Crystals that contain cobalt: computed degree of spin polarisation near the Fermi level, maximum atomic spin moment and Fermi velocity

Here are 15 crystals that contain cobalt. For each one we give the degree of spin polarisation near the Fermi level, maximum atomic spin moment and Fermi velocity, calculated with SCAN in VASP. We did not relax the structures with the same method. That step was done with PBEsol.

| crystal | degree of spin polarisation (%) | max. spin moment of an atom (μB) | mean Fermi velocity (×10⁵ m/s) |
|---|---|---|---|
| Al2CoPt (P4/mmm) | 18 | 0.97 | 7.57 |
| CoAg3 (Pmm2) | 28 | 2.08 | 6.84 |
| CoAg (WC type) | 46 | 1.94 | 5.93 |
| CoCu (WC type) | 41 | 1.83 | 5.53 |
| Co2SiGe (P4/mmm) | 18 | 0.80 | 5.07 |
| CoCu (P4/nmm) | 48 | 1.81 | 4.88 |
| FeCo3 (Pmmm) | 54 | 2.75 | 4.86 |
| CoRh (WC type) | 48 | 2.11 | 4.61 |
| Co3Cu (P4/mmm) | 61 | 1.82 | 4.26 |
| MnFe2Co (Cmmm) | 1 | 2.59 | 4.25 |
| CoNiPt2 (R-3m) | 67 | 2.04 | 4.04 |
| CoCu (CsCl type) | 65 | 1.81 | 3.79 |
| Fe2CoNi (I-4m2) | 60 | 2.83 | 3.67 |
| CoNiPt2 (I-4m2) | 52 | 2.08 | 3.05 |
| MnCoS (half-Heusler) | 100 | 3.62 | 2.59 |

The highest Fermi velocity belongs to Al2CoPt (7.57 ×10⁵ m/s). The lowest Fermi velocity belongs to MnCoS (2.59 ×10⁵ m/s). Compare the Fermi velocity with the degree of spin polarisation near the Fermi level. On the whole, a higher Fermi velocity comes with a lower degree of spin polarisation near the Fermi level. CoAg and MnFe2Co break the pattern. CoAg has the higher Fermi velocity, at 5.93 ×10⁵ m/s against 4.25 ×10⁵ m/s. Its degree of spin polarisation near the Fermi level, 46 %, is higher than the 1 % of MnFe2Co. Co3Cu against CoNiPt2 (I-4m2) breaks the tendency too. The Fermi velocity is 4.26 ×10⁵ m/s for Co3Cu and 3.05 ×10⁵ m/s for CoNiPt2 (I-4m2), so Co3Cu has the higher Fermi velocity. Even so, Co3Cu has the higher degree of spin polarisation near the Fermi level, with 61 % against 52 %. Here is a pair with almost the same Fermi velocity: Co3Cu at 4.26 ×10⁵ m/s, MnFe2Co at 4.25 ×10⁵ m/s. The degree of spin polarisation near the Fermi level tells them apart. It is 61 % for Co3Cu and 1 % for MnFe2Co. The mean Fermi velocity is 3.59 ×10⁵ m/s for the 3 crystals that contain nickel. It is 5.01 ×10⁵ m/s for all the others.